We calculated the band gaps of 10 crystals of space group P4/mmm that contain oxygen with TPSS in VASP. The table collects the results. Prior to these calculations, the structures were relaxed with PBEsol. The mean atomic mass follows from the formula and is not a calculated result.

| crystal | mean atomic mass (u) | band gap (eV) |
|---|---|---|
| HfSnPb2O6 | 81 | 2.5 |
| BaHf2PbO6 | 80 | 3.6 |
| BaSrHf2O6 | 68 | 3.8 |
| Ba2YTaO6 | 64 | 2.7 |
| Ba2YNbO6 | 55 | 2.2 |
| CaZr2PbO6 | 53 | 3.2 |
| La2AlRuO6 | 50 | 0.0 |
| La2TiCoO6 | 48 | 0.0 |
| SrCaSn2O6 | 46 | 1.8 |
| KLaTi2O6 | 37 | 1.9 |

A larger band gap mostly goes with a higher mean atomic mass. One exception is KLaTi2O6, whose band gap (1.9 eV) is larger than that of La2AlRuO6 (0.0 eV) while its mean atomic mass (37 u) is lower than that of La2AlRuO6 (50 u). The same holds for BaSrHf2O6 and HfSnPb2O6: although the band gap of BaSrHf2O6 (3.8 eV) is larger than that of HfSnPb2O6 (2.5 eV), the mean atomic mass of BaSrHf2O6 (68 u) is lower than that of HfSnPb2O6 (81 u). Crystals that contain lanthanum (3 in the table) average 0.6 eV in band gap, the others 2.8 eV. Whether every crystal listed can be synthesized is not established by these calculations. Some are known only on paper.